**Crystals of three elements and their density of states near the Fermi level, degree of spin polarisation near the Fermi level and net spin moment per atom**

The density of states near the Fermi level, degree of spin polarisation near the Fermi level and net spin moment per atom given below for 7 crystals of three elements were obtained from LAK calculations performed with VASP 6.6.1. All calculations used structures that had been relaxed beforehand with LDA. The mean atomic mass listed in the table is not a calculated quantity but follows directly from the chemical formula.

```
crystal	DOS within 0.2 eV of the Fermi level (states/eV per atom)	mean atomic mass (u)	degree of spin polarisation (%)	net moment per atom (μB)
Mn2FePt3 (Cmmm)	0.488	125.16	33.5	1.996
TaCrC2 (R-3m)	0.333	64.24	30.3	0.550
FeCoNi2 (C2/m)	0.715	58.04	66.1	1.505
MnCoNi2 (C2/m)	0.643	57.81	55.9	1.615
Fe2CoNi (P4/mmm)	0.885	57.33	70.8	2.123
Mn2FeNi3 (Cmmm)	0.637	56.97	48.3	1.892
Al2Co2Ni (P3m1)	0.675	46.10	40.7	0.684
```

As a rule, though not in every case, the degree of spin polarisation near the Fermi level is higher for crystals whose density of states near the Fermi level is higher. Al2Co2Ni and MnCoNi2 depart from this trend: Al2Co2Ni has the higher density of states near the Fermi level (0.675 states/eV per atom against 0.643 states/eV per atom), yet its degree of spin polarisation near the Fermi level is lower (40.7 % against 55.9 %).

Taking the 4 entries that contain cobalt separately, we obtain a mean degree of spin polarisation near the Fermi level of 58.4 %, against 37.4 % for the rest of the table. Fe2CoNi shows the highest degree of spin polarisation near the Fermi level of all entries, 70.8 %. At the other end of the range lies TaCrC2, with 30.3 %.